Crystals of four elements: formation energy, mean nearest-neighbour distance, density and maximum atomic spin moment

This table covers 12 crystals of four elements. For each crystal it gives formation energy, mean nearest-neighbour distance, density and maximum atomic spin moment. The values come from PBEsol calculations run in Quantum ESPRESSO.

```
crystal,structure,formation energy (eV/atom),mean nearest-neighbour distance (Å),density (g/cm³),max. spin moment of an atom (μB)
ZrTi2VS8,P2/m,-1.19,2.379,3.716,0.7
TaCrCN,R3m,-0.63,2.081,10.986,1.8
Al4CdCuO8,F-43m,-2.40,1.939,4.866,0.6
Sr2FeCoO6,Fm-3m,-1.98,2.039,5.957,2.5
LaCoAsO,P4/nmm,-1.90,2.327,7.194,0.5
Cr5FeTe3Se3,P3m1,-0.04,2.610,6.970,3.1
BaSr2Ru3O9,P4/mmm,-1.86,2.118,6.905,1.0
Hf2TiNbO8,I-42m,-3.20,1.975,8.173,0.5
Sr2ScRuO6,Fm-3m,-2.58,2.116,5.532,1.2
Ca2TiVO6,P4/mmm,-3.01,2.049,4.157,0.4
Sr2RuS2O2,I4/mmm,-1.73,2.337,5.213,0.9
Mn9Cu3CN2,P-3m1,-0.10,2.025,7.627,1.8
```

The largest maximum atomic spin moment in the table is that of Cr5FeTe3Se3, 3.1 μB. The smallest is that of Ca2TiVO6, 0.4 μB. Crystals with a higher formation energy mostly have a larger maximum atomic spin moment as well. The tendency does not hold for every pair. For ZrTi2VS8, the formation energy is higher than for Sr2FeCoO6 (−1.19 eV/atom and −1.98 eV/atom), but the maximum atomic spin moment is smaller (0.7 μB and 2.5 μB). Consider the 3 crystals that contain titanium. Their maximum atomic spin moment averages 0.5 μB. The remaining crystals average 1.5 μB.